Calculated Fermi velocity, maximum zone-centre phonon frequency without LO shift and volume per atom of crystals that contain silver

This table collects calculated Fermi velocity, maximum zone-centre phonon frequency without LO shift and volume per atom for 8 crystals that contain silver, obtained with PBEsol in VASP.

| crystal | structure | mean Fermi velocity (×10⁵ m/s) | max. phonon at Γ, no LO shift (cm⁻¹) | volume per atom (Å³) |
|---|---|---|---|---|
| In2Ag | antifluorite | 12.57 | 132 | 23.587 |
| YInAg2 | Heusler | 7.28 | 164 | 20.333 |
| In2CuAg | P3m1 | 9.14 | 194 | 19.194 |
| AgPd2Bi | Heusler | 7.57 | 145 | 17.646 |
| CoAg2 | fluorite | 1.64 | 213 | 17.104 |
| Cu2AgSn | Heusler | 12.38 | 165 | 15.321 |
| AlCoAg2 | P3m1 | 3.89 | 330 | 14.572 |
| Ni3Ag | Cmmm | 2.19 | 299 | 11.970 |

Where the maximum zone-centre phonon frequency without LO shift is higher, the Fermi velocity is usually lower. Compare In2CuAg and YInAg2: the maximum zone-centre phonon frequency without LO shift is 194 cm⁻¹ for In2CuAg and 164 cm⁻¹ for YInAg2, yet the Fermi velocity of In2CuAg, 9.14 ×10⁵ m/s, is higher than that of YInAg2, 7.28 ×10⁵ m/s. Averaged over the 3 crystals that contain indium, the Fermi velocity is 9.66 ×10⁵ m/s, compared with 5.53 ×10⁵ m/s for the rest. The highest Fermi velocity in the table belongs to In2Ag (12.57 ×10⁵ m/s), the lowest to CoAg2 (1.64 ×10⁵ m/s).